## Results for crystals of space group Pm that contain ruthenium: lattice parameter b and mean nearest-neighbour distance

For this sheet I ran r2SCAN calculations in VASP 6.6.1 on 9 crystals of space group Pm that contain ruthenium. The table gives the resulting lattice parameter b and mean nearest-neighbour distance. I obtained the mean atomic mass from the formula of each crystal, not from the calculations.

```
crystal       b (Å)  mean nearest-neighbour distance (Å)  mean atomic mass (u)
NiPd2RuSi4   3.1496                               2.3684                  60.6
ZrNbRu2Si2   3.7556                               2.5388                  73.7
Ni2Ru2SiGe3  3.1515                               2.3808                  70.7
CoPt2RuSi4   3.3182                               2.3480                  82.8
Al5NiCuRu3   3.0384                               2.5255                  56.0
Ni2PdRuGe4   3.2653                               2.4033                  76.9
TiRuWN3      2.8607                               2.0553                  62.5
TiPtRu2Si4   3.1117                               2.4265                  69.7
Al4NiCuRhRu  2.9840                               2.5268                  54.3
```

The lattice parameter b ranges from 2.8607 Å for TiRuWN3 up to 3.7556 Å for ZrNbRu2Si2. In most cases, the crystal with the larger lattice parameter b also has the higher mean atomic mass. One counterexample is Al5NiCuRu3 compared with TiRuWN3. Its lattice parameter b is larger (3.0384 Å versus 2.8607 Å), while its mean atomic mass is lower (56.0 u versus 62.5 u). The mean lattice parameter b is 3.2973 Å among the 5 crystals that contain silicon and 3.0371 Å among the others.